This table gives calculated formation energies of 9 crystals that contain niobium. The calculations were done with PBE+D3(BJ) in GPAW. Unlike the other values, the mean atomic mass comes directly from the formula.

```
crystal      structure  formation energy (eV/atom)  mean atomic mass (u)
Nb2Bi4Te5Se       P3m1                       -0.10                 144.9
Ta3NbBr4N4        P3m1                       -0.51                  84.3
Nb3Te4Se2         P3m1                       -0.56                 105.2
Nb2Re2Se5S3       P3m1                       -0.59                  87.4
NbCl5             Immm                       -0.95                  45.0
Nb4Se5S3          P3m1                       -0.99                  71.9
ScNbP2Cl2           Pm                       -1.12                  45.1
NbCl5             I4/m                       -1.29                  45.0
ZrHfNb2S8         P2/m                       -1.39                  59.3
```

The formation energy ranges from -1.39 eV/atom for ZrHfNb2S8 to -0.10 eV/atom for Nb2Bi4Te5Se. For most crystals, the higher the formation energy, the higher the mean atomic mass. NbCl5 (Immm) and ZrHfNb2S8 go against this. NbCl5 (Immm) has the higher formation energy (-0.95 eV/atom against -1.39 eV/atom), yet its mean atomic mass, 45.0 u, is lower than that of ZrHfNb2S8, 59.3 u.